**Calculated volume per atom, density and formation energy for crystals of space group Cm**

The volume per atom, density and formation energy in this table come from PET-MAD-S 1.6 calculations in UPET 0.3.1 and cover 7 crystals of space group Cm. I took the mean atomic mass straight from the formula, not from the calculations.

```
crystal	volume per atom (Å³)	density (g/cm³)	mean atomic mass (u)	formation energy (eV/atom)
Mg6Sb3As	24.87	3.91	59	-0.548
GaInSbN	20.21	6.58	80	0.345
NbW2SiGe5	15.14	10.38	95	-0.051
AlIn3N4	14.14	6.28	53	-0.442
Y3Sc2InN6	13.24	5.81	46	-1.698
Zr3HfC2N2	12.47	8.39	63	-1.595
Al3Ga5N8	11.01	5.10	34	-1.040
```

Crystals with a higher density mostly have a higher mean atomic mass as well, though not in every case. One exception is Y3Sc2InN6: its density is higher than that of Mg6Sb3As (5.81 g/cm³ against 3.91 g/cm³), yet its mean atomic mass is lower (46 u against 59 u).

Although the atoms of Mg6Sb3As are heavier than those of Y3Sc2InN6, Mg6Sb3As has the lower density, because its volume per atom is larger (24.87 Å³ against 13.24 Å³). Since density is mean atomic mass divided by volume per atom, this fully accounts for it. Of all entries, NbW2SiGe5 has the highest density, at 10.38 g/cm³, and Mg6Sb3As has the lowest, at 3.91 g/cm³.